In this example we computed the elastic constant C44 and bulk modulus of 8 crystals that contain hafnium. Every calculation used PET-OMAD-S and was run in UPET 0.3.1.

```
crystal            C44 (GPa)  bulk modulus (GPa)
HfSnTe4 (I-4)           11.0                14.0
HfTaC (R3m)             16.4               167.5
Hf3Pd5 (P4/mmm)         55.7               159.9
Hf4Ta5NbSi6 (P3)        56.9               169.8
ZrHfBe10 (P6/mmm)      147.4               113.2
ZrHf2C2N (P3m1)        185.4               234.6
HfTa2CN2 (P3m1)        186.2               275.8
Hf2Ti2CN3 (R3m)        190.0               251.7
```

The highest bulk modulus in the table belonged to HfTa2CN2, with 275.8 GPa, and the lowest to HfSnTe4, with 14.0 GPa. As a rule, a higher elastic constant C44 went along with a higher bulk modulus in this table. The rule was a tendency, and it had exceptions. The trend breaks for ZrHfBe10 and HfTaC. Although the elastic constant C44 of ZrHfBe10 is higher (147.4 GPa, compared with 16.4 GPa for HfTaC), the bulk modulus of ZrHfBe10 is lower (113.2 GPa, compared with 167.5 GPa). We split the table into two groups. The 3 crystals that contain nitrogen had a mean bulk modulus of 254.0 GPa, and the rest had a mean of 124.9 GPa.